Defect formation energy and maximum shift of a host atom for germanium vacancies

Using the unnamed code with PBEsol, we calculated the defect formation energy and maximum shift of a host atom of 10 germanium vacancies, and the results are collected in the table.

| crystal | crystal structure | defect | defect formation energy (eV) | max. shift of a host atom (Å) |
|---|---|---|---|---|
| Sr3GeO5 | P-43m | Ge vacancy, cell of 35 atoms | 10.2 | 0.40 |
| Ti5Ge3O | P6_3/mcm | Ge vacancy, cell of 35 atoms | 3.5 | 0.12 |
| CuIrGeS4 | Imma | Ge vacancy, cell of 27 atoms | 3.4 | 0.14 |
| SiGe4 | I-4m2 | Ge vacancy (site 1 of 5), cell of 49 atoms | 3.3 | 0.48 |
| Ru4Si3Ge | R3 | Ge vacancy, cell of 31 atoms | 2.6 | 0.13 |
| Ta2SiGe | Pmm2 | Ge vacancy, cell of 31 atoms | 2.5 | 0.10 |
| SiGe7 | P3m1 | Ge vacancy (site 3 of 7), cell of 71 atoms | 2.1 | 0.40 |
| Co2SiGe | P2_1 | Ge vacancy (next to 7 Co, 3 Ge and 3 Si), cell of 31 atoms | 2.0 | 0.17 |
| NiPdSiGe | P2_1/m | Ge vacancy, cell of 31 atoms | 1.7 | 0.10 |
| TiVSi2Ge2 | F222 | Ge vacancy, cell of 35 atoms | 1.6 | 0.27 |

Comparing maximum shift of a host atom with defect formation energy across the entries reveals no clear pattern. The Ge vacancy in Sr3GeO5 has the highest defect formation energy in the table, at 10.2 eV, and the Ge vacancy in TiVSi2Ge2 the lowest, at 1.6 eV.

Defect energies here are for neutral defects, with atoms exchanged with the pure elements.